# A table of substitution energy, distance to the site's neighbours and change in volume per atom for carbon-doped crystals

Below you will find 8 carbon-doped crystals, together with their substitution energy, distance to the site's neighbours and change in volume per atom. These numbers were calculated using SevenNet and SevenNet-0+D3(BJ).

<table>
<tr><th>crystal</th><th>crystal structure</th><th>defect</th><th>substitution energy (eV)</th><th>mean distance to neighbours (Å)</th><th>change in volume (%)</th></tr>
<tr><td>Y2ScInN4</td><td>P4mm</td><td>C-doped, cell of 32 atoms</td><td>2.15</td><td>2.336</td><td>0.337</td></tr>
<tr><td>Si3Ge3N8</td><td>R-3m</td><td>C-doped, cell of 28 atoms</td><td>2.68</td><td>1.915</td><td>1.049</td></tr>
<tr><td>GaN</td><td>zinc blende</td><td>C-doped, cell of 32 atoms</td><td>3.03</td><td>1.953</td><td>0.357</td></tr>
<tr><td>Si2GeN4</td><td>Pm</td><td>C-doped, cell of 28 atoms</td><td>3.12</td><td>1.785</td><td>1.067</td></tr>
<tr><td>ScAlN2</td><td>C2/m</td><td>C-doped, cell of 48 atoms</td><td>3.28</td><td>2.192</td><td>0.762</td></tr>
<tr><td>AlN</td><td>P6_3/mmc</td><td>C-doped, cell of 48 atoms</td><td>3.57</td><td>1.967</td><td>0.292</td></tr>
<tr><td>Al5GaN6</td><td>P31m</td><td>C-doped, cell of 36 atoms</td><td>3.84</td><td>1.932</td><td>0.763</td></tr>
<tr><td>GaAlN2</td><td>P3m1</td><td>C-doped, cell of 48 atoms</td><td>4.08</td><td>1.926</td><td>0.746</td></tr>
</table>

In most cases, a crystal whose change in volume per atom is larger has a smaller distance to the site's neighbours. Not every pair follows this. The distance to the site's neighbours of C-doped ScAlN2 (2.192 Å) is larger than that of C-doped GaN (1.953 Å), even though C-doped ScAlN2 has a larger change in volume per atom, 0.762 % against 0.357 %. The distance to the site's neighbours ranges from 1.785 Å for C-doped Si2GeN4 up to 2.336 Å for C-doped Y2ScInN4. All defects here are neutral. Their energies refer to atoms exchanged with the pure elements.